Comparing crystals of space group R-3m that contain sulfur by elastic constant C44 and maximum zone-centre phonon frequency without LO shift

The table below lists the elastic constant C44 and maximum zone-centre phonon frequency without LO shift of 8 crystals of space group R-3m that contain sulfur. All values were calculated with PBE in VASP.

| crystal | C44 (GPa) | max. phonon at Γ, no LO shift (cm⁻¹) |
|---|---|---|
| Sn2SeS | 43.7 | 174.8 |
| Pb2SeS | 41.4 | 181.9 |
| Ge2SeS | 61.9 | 191.1 |
| CdPb3S4 | 27.0 | 234.4 |
| KBiS2 | 23.1 | 243.7 |
| NaYS2 | 23.0 | 268.1 |
| PtPb3S8 | 18.0 | 322.3 |
| PtSn3S8 | 25.2 | 325.4 |

In this table, a higher maximum zone-centre phonon frequency without LO shift mostly goes along with a lower elastic constant C44. One exception is PtSn3S8 compared with NaYS2: its maximum zone-centre phonon frequency without LO shift is higher, 325.4 cm⁻¹ against 268.1 cm⁻¹, but its elastic constant C44 of 25.2 GPa is higher than the 23.0 GPa of NaYS2. If only the 3 crystals that contain selenium are considered, the mean maximum zone-centre phonon frequency without LO shift is 182.6 cm⁻¹. The remaining crystals give a mean of 278.8 cm⁻¹.